Calculated volume per atom, maximum zone-centre phonon frequency without LO shift and minimum optical phonon frequency for crystals that contain indium

Below are 6 crystals that contain indium. For each, volume per atom, maximum zone-centre phonon frequency without LO shift and minimum optical phonon frequency were computed with PET-OMat-S+D3(BJ) in UPET 0.3.1.

| crystal | structure | volume per atom (Å³) | max. phonon at Γ, no LO shift (cm⁻¹) | min. optical phonon at Γ (cm⁻¹) |
|---|---|---|---|---|
| InTe | C2/m | 30.47 | 180 | 44 |
| GaInSe2 | Pm | 27.05 | 279 | 18 |
| ScInTeSe2 | R3m | 25.87 | 246 | 26 |
| GaInAsP | P3m1 | 24.26 | 339 | 47 |
| ScIn2N3 | Cmc2_1 | 15.24 | 592 | 98 |
| Sc2AlInN4 | Pmm2 | 10.93 | 670 | −114 |

The volume per atom ranges from 10.93 Å³ for Sc2AlInN4 to 30.47 Å³ for InTe. Crystals with a higher maximum zone-centre phonon frequency without LO shift tend to have a smaller volume per atom. GaInSe2 and ScInTeSe2 go against this. GaInSe2 has the higher maximum zone-centre phonon frequency without LO shift (279 cm⁻¹ against 246 cm⁻¹) but the larger volume per atom (27.05 Å³ against 25.87 Å³). The mean volume per atom is 17.35 Å³ for the 3 crystals that contain scandium, and 27.26 Å³ for the rest. Where the table gives a negative frequency, that mode is imaginary. So the structure is not stable in the form shown.